Calculated formation energy and band gap for crystals that contain lead

For 15 crystals that contain lead, we calculated the formation energy and band gap with PBE, using Quantum ESPRESSO. The results are collected in the table that follows.

```
crystal      structure  formation energy (eV/atom)  band gap (eV)
Si5Ge2Pb           R3m                       0.186            0.0
AgPb3       Cu3Au type                       0.084            0.0
Cd3Pb             R-3m                       0.038            0.0
Cd2AgAuPb2        F222                      −0.030            0.0
WPb3S6           Fm-3m                      −0.089            0.0
ZnPb4Se4S4         R3m                      −0.155            0.0
Pb2SbI          P4/mmm                      −0.163            0.0
HgPbTe2           P3m1                      −0.180            0.3
CdPtPb           P-43m                      −0.195            0.0
MgPbS2             R3m                      −0.874            1.1
TaRuPb2O6        Fm-3m                      −1.611            0.0
CaPbO2            Pmma                      −1.909            1.5
SrCaSnPbO6          Cm                      −1.941            1.0
Al2PbO4           Ama2                      −2.470            4.0
SrTi2PbO6         Amm2                      −2.723            2.3
```

The formation energy ranges from −2.723 eV/atom for SrTi2PbO6 up to 0.186 eV/atom for Si5Ge2Pb. As a rule of thumb, the formation energy runs against the band gap here. A crystal whose band gap is larger mostly has a formation energy that is lower. One exception is HgPbTe2. Its band gap of 0.3 eV is larger than the 0.0 eV of TaRuPb2O6, but its formation energy, at −0.180 eV/atom, is higher than that of TaRuPb2O6, at −1.611 eV/atom. The 5 crystals that contain oxygen have a mean formation energy of −2.131 eV/atom, while the rest average −0.138 eV/atom.